We used SevenNet 0.13.0 with SevenNet-0+D3(BJ) to calculate the minimum optical phonon frequency, mean nearest-neighbour distance, maximum zone-centre phonon frequency without LO shift and density of 8 crystals that contain scandium, and the table summarizes what came out.

| crystal | structure | min. optical phonon at Γ (cm⁻¹) | mean nearest-neighbour distance (Å) | max. phonon at Γ, no LO shift (cm⁻¹) | density (g/cm³) |
|---|---|---|---|---|---|
| LuScSi2O7 | C2 | 115 | 1.728 | 1081.3 | 4.875 |
| LaScAl2O6 | P2_1/c | -60 | 1.841 | 844.1 | 4.537 |
| ScAlGa2O6 | C2/m | -86 | 1.864 | 719.9 | 4.986 |
| LuScO3 | R-3c | -268 | 2.020 | 627.7 | 6.805 |
| ScAl6InN8 | R-3m | 79 | 2.059 | 778.1 | 4.949 |
| La2ScInO6 | R-3 | -78 | 2.149 | 651.8 | 6.462 |
| Ba2ScNbO6 | Fm-3m | 90 | 2.212 | 772.2 | 5.950 |
| YScN2 | P4/mmm | 190 | 2.350 | 506.9 | 5.168 |

The highest density in the table belongs to LuScO3, at 6.805 g/cm³, while LaScAl2O6 has the lowest, at 4.537 g/cm³. The maximum zone-centre phonon frequency without LO shift and the density broadly move in opposite directions: a higher maximum zone-centre phonon frequency without LO shift usually comes with a lower density. La2ScInO6 and YScN2 run against this tendency. Although the maximum zone-centre phonon frequency without LO shift of La2ScInO6 is higher, 651.8 cm⁻¹ as against 506.9 cm⁻¹, its density (6.462 g/cm³) is higher than that of YScN2 (5.168 g/cm³). Averaged over the 3 crystals that contain aluminium, the density is 4.824 g/cm³, whereas the remaining crystals average 5.852 g/cm³. Although the maximum zone-centre phonon frequency without LO shift is almost identical for ScAl6InN8 (778.1 cm⁻¹) and Ba2ScNbO6 (772.2 cm⁻¹), the density is 4.949 g/cm³ for the former and 5.950 g/cm³ for the latter.

For reading the phonon table, a negative frequency is the usual way of writing an imaginary one, and it tells us that the structure is not stable in the form considered here.